Logged here are 15 films with (100) faces that contain arsenic with their surface energy and mean nearest-neighbour distance, computed at the PET-OMAD-S level using UPET.

```json
[
  {"crystal": "Ba3LaAs2(100)", "crystal structure": "Immm", "film": "9.3 Å", "surface energy (J/m²)": 0.3, "mean nearest-neighbour distance (Å)": 3.14},
  {"crystal": "CsZr2As2(100)", "crystal structure": "I4/mmm", "film": "6.8 Å", "surface energy (J/m²)": 1.0, "mean nearest-neighbour distance (Å)": 2.85},
  {"crystal": "TaAs2(100)", "crystal structure": "C2/m", "film": "12.2 Å", "surface energy (J/m²)": 1.6, "mean nearest-neighbour distance (Å)": 2.60},
  {"crystal": "MoAs2(100)", "crystal structure": "C2/m", "film": "7.9 Å", "surface energy (J/m²)": 1.3, "mean nearest-neighbour distance (Å)": 2.54},
  {"crystal": "LaRu2As2(100)", "crystal structure": "I4/mmm", "film": "4.2 Å", "surface energy (J/m²)": 1.3, "mean nearest-neighbour distance (Å)": 2.52},
  {"crystal": "Al3BiAs2(100)", "crystal structure": "I-4m2", "film": "10.4 Å", "surface energy (J/m²)": 0.6, "mean nearest-neighbour distance (Å)": 2.50},
  {"crystal": "Ga5SbAs4(100)", "crystal structure": "Imm2", "film": "8.2 Å", "surface energy (J/m²)": 0.6, "mean nearest-neighbour distance (Å)": 2.46},
  {"crystal": "YCuAsP(100)", "crystal structure": "P4/nmm", "film": "3.8 Å", "surface energy (J/m²)": 1.2, "mean nearest-neighbour distance (Å)": 2.46},
  {"crystal": "GaAlAs2(100)", "crystal structure": "P-4m2", "film": "14.3 Å", "surface energy (J/m²)": 0.7, "mean nearest-neighbour distance (Å)": 2.44},
  {"crystal": "Ga2InAs2P(100)", "crystal structure": "Imm2", "film": "6.1 Å", "surface energy (J/m²)": 0.7, "mean nearest-neighbour distance (Å)": 2.41},
  {"crystal": "Al3As2P(100)", "crystal structure": "I-4m2", "film": "6.0 Å", "surface energy (J/m²)": 0.9, "mean nearest-neighbour distance (Å)": 2.40},
  {"crystal": "Ga2AsP(100)", "crystal structure": "Pmn2_1", "film": "5.9 Å", "surface energy (J/m²)": 0.7, "mean nearest-neighbour distance (Å)": 2.36},
  {"crystal": "Al3AsP2(100)", "crystal structure": "Pmn2_1", "film": "3.9 Å", "surface energy (J/m²)": 0.8, "mean nearest-neighbour distance (Å)": 2.32},
  {"crystal": "CuAgAs2S2(100)", "crystal structure": "Pmn2_1", "film": "7.8 Å", "surface energy (J/m²)": 0.4, "mean nearest-neighbour distance (Å)": 2.27},
  {"crystal": "In3AsN2(100)", "crystal structure": "Imm2", "film": "5.6 Å", "surface energy (J/m²)": 0.9, "mean nearest-neighbour distance (Å)": 2.19}
]
```

Mean nearest-neighbour distance and surface energy do not appear to be connected in any clear way across these crystals.